What follows is a table of band gap, ionisation energy and electron affinity for 8 films that contain sulfur, computed with AM05 in SIESTA. Before these runs, all structures were relaxed with r2SCAN.

```
crystal,crystal structure,film,band gap (eV),ionisation energy (eV),electron affinity (eV)
Zn2Cd3Se2S3(11-20),R3m,6.1 Å,2.066,5.80,3.74
Cd4TeS3(11-20),R-3m,3.9 Å,1.271,5.17,3.89
CdPbTeS(11-20),R3m,8.4 Å,1.242,4.83,3.59
Zn3SO2(110),Cmc2_1,5.1 Å,2.254,6.17,3.91
AlGaS3(001),C2/m,6.8 Å,2.106,6.38,4.27
Lu2S3(0001),R-3c,9.0 Å,2.413,6.84,4.42
SrS(001),rock salt,17.9 Å,2.520,4.19,1.67
Cd5SeS4(11-20),R3m,8.3 Å,1.835,5.80,3.96
```

For SrS(001) the ionisation energy is 4.19 eV, the lowest in the set, whereas Lu2S3(0001) reaches 6.84 eV, the highest. By and large, the electron affinity is larger for crystals whose ionisation energy is higher. Against the tendency, Zn2Cd3Se2S3(11-20) and Cd4TeS3(11-20) stand the other way round in electron affinity: Zn2Cd3Se2S3(11-20) has the higher ionisation energy (5.80 eV vs. 5.17 eV), but an electron affinity of 3.74 eV, which is smaller than 3.89 eV.